### Maximum shift of a host atom, density of states near the Fermi level and defect formation energy calculated for point defects in crystals that contain lead

We calculated the maximum shift of a host atom, density of states near the Fermi level and defect formation energy of 6 point defects in crystals that contain lead with PBE in Quantum ESPRESSO 7.5. The results are collected in the table.

```
crystal	crystal structure	defect	max. shift of a host atom (Å)	DOS within 0.4 eV of the Fermi level (states/eV per atom)	defect formation energy (eV)
Ru3PbO8	Cmmm	O interstitial, cell of 25 atoms	0.7	0.6	1.591
RhPb2	I4/mcm	Rh vacancy, cell of 23 atoms	0.0	0.6	0.249
GaPb3	P6_3/mmc	Pb-on-Ga antisite, cell of 24 atoms	0.1	0.6	-0.247
KPb2	cubic Laves	Pb interstitial, cell of 25 atoms	1.4	0.4	1.747
Si2Ge3Pb	P3m1	Ge interstitial, cell of 25 atoms	1.9	0.2	0.878
SiGe2Pb3	P3m1	Ge-on-Pb antisite (next to 1 Ge and 3 Si), cell of 24 atoms	0.2	0.2	-0.225
```

In this set, the Pb-on-Ga antisite in GaPb3 has the lowest defect formation energy, -0.247 eV, and the Pb interstitial in KPb2 the highest, 1.747 eV. In general, the maximum shift of a host atom is larger where the defect formation energy is higher. The tendency fails for the O interstitial in Ru3PbO8 and the Ge interstitial in Si2Ge3Pb. Although the O interstitial in Ru3PbO8 has the higher defect formation energy, 1.591 eV against 0.878 eV, its maximum shift of a host atom of 0.7 Å is smaller than the 1.9 Å of the Ge interstitial in Si2Ge3Pb. The defects carry no charge, and the pure elements serve as the reservoir for exchanged atoms in the energies.